**Ionisation energy, minimum direct gap and electron affinity in a set of films with (11-20) faces**

The following table gives the ionisation energy, minimum direct gap and electron affinity for 10 films with (11-20) faces. The values are results of HSE06 calculations run in Quantum ESPRESSO. The geometries were not optimized with the present method. They had been relaxed with PBEsol in advance.

```
crystal            crystal structure                    film  ionisation energy (eV)  minimum direct gap (eV)  electron affinity (eV)
CsRbH2(11-20)                   R-3m                  10.7 Å                     3.6                    2.836                   0.726
Li2BrF(11-20)                      –   8 Å, F at the surface                     7.1                    5.929                   1.183
Y2ScAlN4(11-20)                    –  8 Å, Al at the surface                     4.0                    2.320                   1.657
YScN2(11-20)                       –  8 Å, Sc at the surface                     3.5                    1.901                   1.559
Li2BrCl(11-20)                     –  8 Å, Cl at the surface                     8.0                    6.435                   1.602
Al2PN(11-20)                     R3m                   5.2 Å                     5.7                    1.617                   4.089
LiAg2BrCl2(11-20)               P3m1                   3.8 Å                     7.2                    3.931                   3.268
LiBr(11-20)                        –  8 Å, Br at the surface                     8.0                    6.156                   1.844
Sr2PH(11-20)                    P3m1                   4.4 Å                     3.5                    2.066                   1.484
Li2IBr(11-20)                      –   8 Å, I at the surface                     7.6                    5.679                   1.956
```

In general, the ionisation energy is higher where the minimum direct gap is larger. The trend does not hold for all pairs. The minimum direct gap of CsRbH2(11-20) is larger than that of Al2PN(11-20) (2.836 eV against 1.617 eV), but its ionisation energy is lower (3.6 eV against 5.7 eV). Separating out the 5 crystals that contain bromine gives a mean ionisation energy of 7.6 eV for this subset and 4.1 eV for the others.